**Calculated band gaps for crystals that contain nitrogen**

Listed below are the band gaps of 16 crystals that contain nitrogen. The values were calculated with SIESTA at the RPBE level. Prior to these calculations, all structures were relaxed with PBE. Mean atomic masses were obtained from the formulae rather than from the calculations.

| crystal | mean atomic mass (u) | band gap (eV) |
|---|---|---|
| Cr2WMoN4 (Cm) | 54.98 | 0.00 |
| HfTi2N3 (Immm) | 52.71 | 0.00 |
| Al2GaIn3N6 (P3m1) | 46.02 | 0.53 |
| HfTi4N5 (Immm) | 44.00 | 0.00 |
| TiN (rock salt) | 30.94 | 0.00 |
| Y9Sc2InN12 (C2/m) | 48.87 | 0.52 |
| Sc2Mn2N3Cl3 (P-6m2) | 34.82 | 0.00 |
| Si2N2O (Cmc2_1) | 20.04 | 5.23 |
| Ge2N2O (Cmc2_1) | 37.85 | 2.53 |
| Al2In5N7 (R-3m) | 51.87 | 0.65 |
| Zr3N4 (Fd-3m) | 47.10 | 0.61 |
| YSc4Al2InN8 (Cm) | 34.35 | 2.28 |
| Nb3VN4 (P-6m2) | 48.21 | 0.00 |
| NbMoN2 (P-6m2) | 54.22 | 0.00 |
| Y3InN4 (R-3m) | 54.70 | 0.98 |
| GeSnN2 (Ima2) | 54.84 | 0.76 |

The mean atomic masses are not ordered in any evident manner by the band gaps.